Using UPET 0.3.1 at the PET-MAD-S 1.6 level, we calculated the isotopically pure lattice thermal conductivity at 300 K and elastic constant C12 of 7 crystals of space group I-4. The results are tabulated below.

| crystal | lattice thermal conductivity at 300 K, single isotopes (W/(m K)) | C12 (GPa) |
|---|---|---|
| ScAl2InN4 | 37.08 | 140 |
| Al4GaN5 | 101.66 | 105 |
| YAl2InN4 | 20.89 | 126 |
| Al4GaAs5 | 42.22 | 40 |
| Al2HgTe4 | 2.00 | 19 |
| HgAl2Se4 | 2.10 | 24 |
| Al2HgS4 | 2.70 | 29 |

Al4GaN5 tops the table for isotopically pure lattice thermal conductivity at 300 K with 101.66 W/(m K), while Al2HgTe4 comes last with 2.00 W/(m K). Crystals with a higher elastic constant C12 generally have a higher isotopically pure lattice thermal conductivity at 300 K as well, although the trend is not without exceptions.

ScAl2InN4 and Al4GaN5 go against this tendency. ScAl2InN4 has the higher elastic constant C12 (140 GPa against 105 GPa), yet its isotopically pure lattice thermal conductivity at 300 K is lower (37.08 W/(m K) against 101.66 W/(m K)). Another such case is YAl2InN4. Its elastic constant C12 is higher than that of Al4GaAs5 (126 GPa and 40 GPa respectively), yet its isotopically pure lattice thermal conductivity at 300 K is lower (20.89 W/(m K) as opposed to 42.22 W/(m K)). The 3 crystals that contain mercury have a mean isotopically pure lattice thermal conductivity at 300 K of 2.27 W/(m K), compared with 50.46 W/(m K) for the rest.